Formation energy and density of states near the Fermi level for a set of crystals that contain copper

Calculations with PBEsol in SIESTA 5.4.2 have given us the formation energy and density of states near the Fermi level of 11 crystals that contain copper, which are set out in the table below. The mean atomic mass in the table is not a result of the calculations but follows directly from the formula.

\begin{tabular}{lrrrr}
\hline
crystal & structure & formation energy (eV/atom) & mean atomic mass (u) & DOS within 0.2 eV of the Fermi level (states/eV per atom) \\
\hline
Ni2CuAu3Sn2 & Amm2 & 0.03 & 126.16 & 0.48 \\
InCuSn & P4mm & 0.12 & 99.03 & 0.41 \\
CoCuSiGe & Pmc2\_1 & -0.14 & 55.80 & 0.32 \\
NiCu2Sn & Amm2 & -0.04 & 76.12 & 0.45 \\
Cu3Pt3SnSb & Pmm2 & -0.11 & 127.04 & 0.46 \\
BaYFeCuO5 & P4mm & -2.30 & 47.29 & 0.22 \\
CuRu & Cmmm & 0.41 & 82.31 & 1.30 \\
ZnCu7 & P2/m & -0.03 & 63.78 & 0.31 \\
InCu2 & C2/m & 0.08 & 80.64 & 0.24 \\
MgCuSb & half-Heusler & -0.22 & 69.87 & 0.14 \\
Cu3Pd3Sn2 & Pmm2 & -0.25 & 93.41 & 0.37 \\
\hline
\end{tabular}

Of all the entries, CuRu shows the highest density of states near the Fermi level, namely 1.30 states/eV per atom, and MgCuSb the lowest, namely 0.14 states/eV per atom. In most cases, the crystals whose density of states near the Fermi level is higher are also those whose mean atomic mass is higher. The comparison between CoCuSiGe and InCu2 runs the other way. Although the density of states near the Fermi level of CoCuSiGe is higher, at 0.32 states/eV per atom against 0.24 states/eV per atom, its mean atomic mass is lower, at 55.80 u against 80.64 u. Likewise, NiCu2Sn does not follow the pattern when set beside Cu3Pd3Sn2. Its density of states near the Fermi level is higher (0.45 states/eV per atom compared with 0.37 states/eV per atom), while its mean atomic mass is lower (76.12 u compared with 93.41 u).